The table lists the volume per atom and lattice parameter b of 14 crystals of space group Pm, calculated with r2SCAN+D3(BJ) in VASP.

\begin{tabular}{lrr}
\hline
crystal & volume per atom (Å³) & b (Å) \\
\hline
TaNb2VO10 & 11.87 & 3.75 \\
W3MoSeS7 & 18.28 & 3.19 \\
WMo3Se2S6 & 18.55 & 3.20 \\
TaWS4 & 18.55 & 3.25 \\
W4Se3S5 & 18.97 & 3.22 \\
Nb2W2SeS7 & 19.00 & 3.27 \\
W3MoSe4S4 & 19.23 & 3.23 \\
NbW3Se3S5 & 19.45 & 3.27 \\
ZrTaW2SeS7 & 19.69 & 3.30 \\
HfW2MoSe4S4 & 19.95 & 3.31 \\
PdPtTe2S2 & 21.05 & 3.78 \\
Ga4In4Se7S & 26.60 & 3.86 \\
Zr2Te5S & 28.28 & 3.90 \\
GaIn3TeSe3 & 29.75 & 4.03 \\
\hline
\end{tabular}

The lattice parameter b of GaIn3TeSe3, 4.03 Å, is the largest value in the table, and that of W3MoSeS7, 3.19 Å, is the smallest. The lattice parameter b and the volume per atom tend to rise together: a larger lattice parameter b usually goes with a larger volume per atom.

An exception is TaNb2VO10, whose lattice parameter b of 3.75 Å is larger than that of W3MoSe4S4 (3.23 Å), while its volume per atom, 11.87 Å³, is smaller than that of W3MoSe4S4, 19.23 Å³. The 9 crystals that contain tungsten have a mean lattice parameter b of 3.25 Å, while the others have one of 3.86 Å.